## Calculated gap between filled and empty levels and maximum atomic spin moment of point defects in crystals that contain sulfur

This table lists the gap between filled and empty levels and maximum atomic spin moment of 8 point defects in crystals that contain sulfur, which I calculated with HSE06+D3(BJ) in the unnamed plane-wave code. The structures used here had already been relaxed with r2SCAN+D3(BJ).

```
crystal      crystal structure                                     defect  gap between filled and empty levels (eV)  max. spin moment of an atom (μB)
AlGa7Se5S3                P3m1                 Ge-doped, cell of 48 atoms                                      0.23                             0.173
As2S3                   P2_1/c                 Cd-doped, cell of 40 atoms                                      0.96                             0.288
MoS2                  P6_3/mmc                 Zn-doped, cell of 54 atoms                                      0.00                             0.237
Ti2Sn3Se4S6               P3m1  S vacancy (site 2 of 6), cell of 44 atoms                                      0.00                             0.599
SiS2                      Ibam                 Sb-doped, cell of 36 atoms                                      1.22                             0.214
GeS2                  P4_2/nmc                  V-doped, cell of 24 atoms                                      1.79                             1.010
Pt2Sn3S10                 C2/m                 As-doped, cell of 45 atoms                                      0.45                             0.360
Al3Ga5Se4S4               P3m1                 Sb-doped, cell of 48 atoms                                      0.17                             0.210
```

Across this table, the maximum atomic spin moment shows no clear dependence on the gap between filled and empty levels.